Results for films that contain oxygen: ionisation energy and band gap

The table below lists the ionisation energy and band gap of 7 films that contain oxygen. I calculated all values with LDA in GPAW with local orbitals. The structures used here had already been relaxed with PBE.

```
crystal        crystal structure                    film  ionisation energy (eV)  band gap (eV)
ZnBe3O4(010)                Amm2                   6.8 Å                    4.67           0.40
HfSiO4(110)                F-43m                  11.7 Å                    5.55           0.70
Ta2O5(010)                     –  13 Å, O at the surface                    5.95           0.76
Zn3S2O(10-10)                  –  10 Å, O at the surface                    6.03           1.45
HfO2(100)               P4_2/nmc                   9.0 Å                    5.54           3.04
GeO2(0001)                P3_121                   9.6 Å                    8.41           3.50
SiO2(001)               P4_32_12                   7.1 Å                    8.10           3.82
```

In this table GeO2(0001) has the highest ionisation energy, 8.41 eV, and ZnBe3O4(010) the lowest, 4.67 eV. In most cases, the crystal with the higher ionisation energy also has the larger band gap.

I note an exception in Ta2O5(010) and HfO2(100): Ta2O5(010) has the higher ionisation energy (5.95 eV, against 5.54 eV for HfO2(100)), while its band gap of 0.76 eV is smaller than the 3.04 eV of HfO2(100). The ionisation energy is nearly the same for HfSiO4(110) and HfO2(100) (5.55 eV and 5.54 eV), yet their band gaps differ clearly: 0.70 eV and 3.04 eV.